### Table of substitution energy and distance to the site's neighbours for arsenic-doped crystals

Calculated substitution energy and distance to the site's neighbours are given here for 16 arsenic-doped crystals. The method is r2SCAN, and the program is VASP 6.6.1.

| crystal | crystal structure | defect | substitution energy (eV) | mean distance to neighbours (Å) |
|---|---|---|---|---|
| SiGeSn | P3m1 | As-doped, cell of 24 atoms | 0.24 | 2.626 |
| NaLuS2 | R-3m | As-doped, cell of 28 atoms | 3.53 | 2.877 |
| Pb4Se3S | P4/mmm | As-doped, cell of 32 atoms | 1.75 | 3.006 |
| ZrHfSi2 | Amm2 | As-doped, cell of 24 atoms | 0.48 | 2.731 |
| GeC | zinc blende | As-doped, cell of 32 atoms | 2.64 | 2.311 |
| Sc3GeN2 | P6_3/mmc | As-doped, cell of 36 atoms | 3.31 | 2.512 |
| Hg4Te3Se | P-43m | As-doped, cell of 32 atoms | 0.92 | 2.579 |
| CdHg2Te3 | P3m1 | As-doped, cell of 24 atoms | 1.10 | 2.587 |
| HgS | zinc blende | As-doped, cell of 54 atoms | 1.54 | 2.498 |
| Al5Mo | R-3c | As-doped, cell of 48 atoms | 1.25 | 2.796 |
| AlGa3Sb4 | Amm2 | As-doped, cell of 32 atoms | -0.24 | 2.517 |
| WSi2 | P6_222 | As-doped, cell of 27 atoms | 2.00 | 2.661 |
| Hg4Se3S | P3m1 | As-doped, cell of 32 atoms | 1.14 | 2.560 |
| Si5Sn | P3m1 | As-doped, cell of 24 atoms | -0.09 | 2.425 |
| Zn3CdTeS3 | P3m1 | As-doped, cell of 32 atoms | 0.75 | 2.395 |
| Nb3Ge | Pm-3n | As-doped, cell of 32 atoms | -0.40 | 2.867 |

Sorting the table by the substitution energy does not bring the distances to the site's neighbours into any clear order. Of the crystals in the table, As-doped NaLuS2 has the highest substitution energy, at 3.53 eV. The lowest substitution energy belongs to As-doped Nb3Ge, at -0.40 eV.